## A comparison of band gaps across crystals of space group I-42m

Calculations with r2SCAN in GPAW provide the band gaps of the 12 crystals of space group I-42m shown in the table below. The geometries were not optimised in this step, having previously been relaxed with PBE. The mean atomic mass given in the table is not a result of the calculations but follows directly from the formula.

| crystal | band gap (eV) | mean atomic mass (u) |
|---|---|---|
| HfAu4S4 | 0.00 | 121.62 |
| Li2Cu2WS4 | 0.00 | 50.34 |
| Cu2HgSnO4 | 0.00 | 63.80 |
| Ga2FeSe4 | 0.37 | 73.03 |
| CsRbHf2Cu2N4 | 0.49 | 75.85 |
| Li3PTe4 | 1.00 | 70.27 |
| HfAg4S4 | 1.42 | 82.02 |
| TiCu4S4 | 1.60 | 47.81 |
| Li2TiCu2S4 | 1.66 | 35.23 |
| Li4TiS4 | 2.76 | 22.65 |
| LaLuAl2O6 | 4.36 | 46.38 |
| Zr3GeO8 | 4.55 | 39.52 |

In general, the mean atomic mass decreases as the band gap increases, although the correspondence is not strict. HfAg4S4 departs from this trend. Its band gap is larger than that of Li2Cu2WS4 (1.42 eV against 0.00 eV), yet its mean atomic mass is higher (82.02 u against 50.34 u). A mean band gap of 2.97 eV is found for the 3 crystals that contain oxygen, as against 1.03 eV for the rest of the table.